Formation energy, mean nearest-neighbour distance and elastic constant C44 of crystals of space group P4/mmm

MACE-MPA-0 calculations with MACE were performed for 9 crystals of space group P4/mmm, and the resulting formation energy, mean nearest-neighbour distance and elastic constant C44 are given in the table.

| crystal | formation energy (eV/atom) | mean nearest-neighbour distance (Å) | C44 (GPa) |
|---|---|---|---|
| VFe3N | −0.1933 | 2.046 | 73 |
| Mn6PtRuN2 | −0.3026 | 2.063 | 114 |
| NbW3C4 | 0.0436 | 2.146 | 1 |
| CrAlNi6 | −0.2294 | 2.486 | 136 |
| CoNi9Pt2 | −0.0408 | 2.519 | 129 |
| Al4NiPtRu2 | −0.7987 | 2.580 | 97 |
| Ti5Ni3 | −0.3014 | 2.616 | 55 |
| Ti2ZnPd | −0.3401 | 2.734 | 60 |
| ZrZn2Ga | −0.4319 | 2.849 | 83 |

For the crystals considered here, elastic constant C44 and mean nearest-neighbour distance vary largely independently of each other. The elastic constants C44 range from 1 GPa for NbW3C4 to 136 GPa for CrAlNi6. The mean elastic constant C44 is 113 GPa for the 3 members that contain platinum and 68 GPa for the remainder of the set.